# Density of states near the Fermi level, defect formation energy and outward shift of the neighbours of point defects in crystals that contain titanium

Using VASP, the density of states near the Fermi level, defect formation energy and outward shift of the neighbours were calculated at the PBEsol level for 16 point defects in crystals that contain titanium, and the values are summarised in the following table.

| crystal | crystal structure | defect | DOS within 0.4 eV of the Fermi level (states/eV per atom) | defect formation energy (eV) | mean outward shift of neighbours (Å) |
|---|---|---|---|---|---|
| Ti2Ni | antifluorite | Ni-on-Ti antisite, cell of 24 atoms | 1.434 | −0.40 | 0.108 |
| Zr2HfTiN4 | Pmm2 | N vacancy (site 3 of 4), cell of 31 atoms | 0.368 | 3.36 | 0.083 |
| ZrHf2TiN4 | R3m | Hf vacancy (site 1 of 2), cell of 31 atoms | 0.297 | 2.98 | 0.077 |
| Hf2Ti2CN3 | R3m | C vacancy, cell of 31 atoms | 0.355 | 1.48 | 0.077 |
| HfTi2CN2 | Imm2 | N vacancy (site 2 of 2), cell of 29 atoms | 0.337 | 2.91 | 0.076 |
| HfTiCN | R3m | N vacancy, cell of 27 atoms | 0.271 | 3.01 | 0.073 |
| ZrHfTiN3 | Imm2 | N vacancy (site 3 of 3), cell of 29 atoms | 0.402 | 3.31 | 0.072 |
| TiAl4Cu | Cmmm | Al-on-Cu antisite, cell of 24 atoms | 0.520 | 0.83 | 0.042 |
| Ti2TaN3 | P-3m1 | Ta vacancy, cell of 47 atoms | 0.390 | 0.59 | 0.014 |
| HfTiN2 | P4/mmm | Hf-on-Ti antisite, +2% biaxial strain in the (001) plane, cell of 32 atoms | 0.380 | −0.34 | 0.013 |
| TiNbRuMo | F-43m | Ti-on-Mo antisite, cell of 32 atoms | 0.729 | −0.74 | 0.005 |
| TiTa2N3 | I4/mmm | Ti-on-Ta antisite, cell of 30 atoms | 0.415 | −1.92 | −0.030 |
| TiTaWN3 | P-6 | W-on-Ta antisite, cell of 36 atoms | 0.193 | 1.59 | −0.032 |
| TiWMoC2 | R3m | C vacancy (next to 3 Mo and 3 W), cell of 34 atoms | 0.540 | −0.78 | −0.048 |
| HfTi2NbSi8 | Pm | Ti vacancy (site 1 of 2), cell of 23 atoms | 0.256 | 2.55 | −0.084 |
| TiIrSi2 | P2_1/m | Ti vacancy, cell of 31 atoms | 0.521 | 1.35 | −0.131 |

Broadly speaking, the defect formation energy and the density of states near the Fermi level move in opposite directions: where the former is higher, the latter is usually lower. This tendency is not without exceptions. The N vacancy in Zr2HfTiN4 has a higher defect formation energy than the W-on-Ta antisite in TiTaWN3 (3.36 eV against 1.59 eV), yet its density of states near the Fermi level is higher (0.368 states/eV per atom against 0.193 states/eV per atom). The 3 crystals that contain zirconium have a mean defect formation energy of 3.22 eV, compared with 0.78 eV for the remainder. The highest defect formation energy in the table is that of the N vacancy in Zr2HfTiN4 (3.36 eV), and the lowest is that of the Ti-on-Ta antisite in TiTa2N3 (−1.92 eV).